### Crystals that contain antimony: volume per atom and density

Here we look at 13 crystals that contain antimony. Their volume per atom and density were calculated with PBE, using the unnamed plane-wave code, and are given in the table. We did not need any calculation for the mean atomic mass, because it comes straight from the formula.

| crystal | structure | volume per atom (Å³) | mean atomic mass (u) | density (g/cm³) |
|---|---|---|---|---|
| HfSbH5 | R-3m | 9.29 | 43.6 | 7.80 |
| Cd2SbO2 | P4mm | 18.01 | 75.7 | 6.98 |
| WSb | NiAs type | 21.84 | 152.8 | 11.62 |
| SbAs3 | I4/mmm | 21.93 | 86.6 | 6.56 |
| Ga2Sb | Cmcm | 24.84 | 87.1 | 5.82 |
| GeSb2 | P6/mmm | 25.84 | 105.4 | 6.77 |
| GaSb2 | I4/mmm | 25.91 | 104.4 | 6.69 |
| In5Sb3As2 | P2/m | 27.00 | 108.9 | 6.70 |
| SnSb3 | Cu3Au type | 27.84 | 121.0 | 7.22 |
| GaSb4 | I4/mmm | 28.03 | 111.4 | 6.60 |
| SbSe2 | CdI2 type | 28.82 | 93.2 | 5.37 |
| MnSb | zinc blende | 29.46 | 88.3 | 4.98 |
| AlB2Sb3 | P4/mmm | 46.98 | 69.0 | 2.44 |

Crystals with a larger volume per atom mostly have a lower density. SnSb3 and SbAs3 depart from this pattern. The volume per atom is larger for SnSb3 (27.84 Å³) than for SbAs3 (21.93 Å³), yet the density of SnSb3, at 7.22 g/cm³, is higher than the 6.56 g/cm³ found for SbAs3. SnSb3 takes up more volume per atom than SbAs3 but still has the higher density. The reason is the mean atomic mass: 121.0 u for SnSb3 compared with 86.6 u for SbAs3. Since density is this mass over the volume per atom, the heavier atoms win out. The density ranges from 2.44 g/cm³ for AlB2Sb3 up to 11.62 g/cm³ for WSb.